# Lattice parameter c and net spin moment per atom outside the frozen 4f shells across crystals of space group P-6

The table below lists the lattice parameter c and net spin moment per atom outside the frozen 4f shells of 8 crystals of space group P-6, calculated with PBE in VASP 6.6.1.

| crystal | c (Å) | net moment per atom, without frozen 4f (μB) |
|---|---|---|
| Nd7In6Ni5Ge3 | 4.146 | 0.00 |
| Tb2Fe3Co9P7 | 3.579 | 0.12 |
| Nd2Ni12P7 | 3.744 | 0.00 |
| Sm2Co12P7 | 3.611 | 0.25 |
| Sm3In3CoPt2 | 3.992 | 0.00 |
| Tm2Co12P7 | 3.564 | 0.23 |
| Dy2Fe12P7 | 3.642 | 0.04 |
| Nd2Ni12As7 | 3.895 | 0.00 |

- Compare Tb2Fe3Co9P7 with Tm2Co12P7: their lattice parameter c is almost the same, 3.579 Å against 3.564 Å, while their net spin moment per atom outside the frozen 4f shells stands well apart, 0.12 μB against 0.23 μB.
- On the whole, crystals with a larger lattice parameter c tend to have a smaller net spin moment per atom outside the frozen 4f shells, although the trend is not without exceptions.
- The tendency does not hold for Sm2Co12P7 and Tb2Fe3Co9P7. With a larger lattice parameter c (3.611 Å against 3.579 Å), Sm2Co12P7 still has a larger net spin moment per atom outside the frozen 4f shells (0.25 μB against 0.12 μB).